## Results for films with (010) faces: ionisation energy, mean nearest-neighbour distance, surface energy and minimum direct gap

For 18 films with (010) faces, the ionisation energy, mean nearest-neighbour distance, surface energy and minimum direct gap were computed at the r2SCAN level with VASP. The table gives the results.

```
crystal         crystal structure    film  ionisation energy (eV)  mean nearest-neighbour distance (Å)  surface energy (J/m²)  minimum direct gap (eV)
CaCl2(010)                   Pnnm  13.0 Å                   8.140                                2.707                   0.32                    6.018
V2CdO6(010)                  C2/m   5.4 Å                   7.884                                1.744                   0.48                    3.013
HfTiO4(010)              P2_12_12   7.6 Å                   6.778                                1.912                   1.53                    2.980
Zn2SnO4(010)                 Pbam   9.7 Å                   6.381                                1.936                   0.62                    2.074
Cd5HgS6(010)                   Cm  12.6 Å                   6.103                                2.502                   0.45                    1.632
Ge2SiN4(010)               P2_1/m   7.6 Å                   6.087                                1.735                   2.49                    1.319
GaAlN2(010)                    Cm   6.3 Å                   6.060                                1.838                   2.22                    2.744
Al3Ga2P5(010)                  Cm   7.7 Å                   5.871                                2.328                   0.98                    1.850
Ta2O5(010)                   Pmmn  13.0 Å                   5.860                                1.921                   0.80                    2.492
Al3As2P(010)                 Imm2  11.9 Å                   5.709                                2.388                   0.87                    1.938
Al5SbAs3P(010)                 Cm   8.1 Å                   5.593                                2.417                   0.80                    1.507
ZnCdHgTe3(010)               Imm2   4.5 Å                   5.397                                2.678                   0.20                    1.832
AlGa2As3(010)              Cmc2_1   6.9 Å                   5.362                                2.401                   0.65                    1.718
ScInN2(010)                Pmc2_1  12.2 Å                   5.332                                2.085                   1.44                    1.925
Al5GaSb6(010)                  Cm  13.2 Å                   4.995                                2.662                   0.67                    1.468
Cu2SiSeS2(010)               Imm2  22.0 Å                   4.652                                2.193                   0.37                    0.607
Al2AsN(010)                    Cm   8.9 Å                   4.575                                1.999                   0.49                    0.861
Ca2GeSn(010)                 Amm2   4.6 Å                   2.867                                2.891                   0.80                    0.251
```

The ionisation energy and the minimum direct gap tend to move together. Where the ionisation energy is higher, the minimum direct gap is mostly larger too. An exception appears between Ge2SiN4(010) (ionisation energy 6.087 eV, minimum direct gap 1.319 eV) and ScInN2(010) (ionisation energy 5.332 eV, minimum direct gap 1.925 eV). The ionisation energy is higher for Ge2SiN4(010), but its minimum direct gap is smaller.

A further exception is Cd5HgS6(010): its ionisation energy of 6.103 eV is higher than the 5.709 eV of Al3As2P(010), yet its minimum direct gap (1.632 eV) is smaller than that of Al3As2P(010) (1.938 eV). The minimum direct gap is largest for CaCl2(010) at 6.018 eV and smallest for Ca2GeSn(010) at 0.251 eV.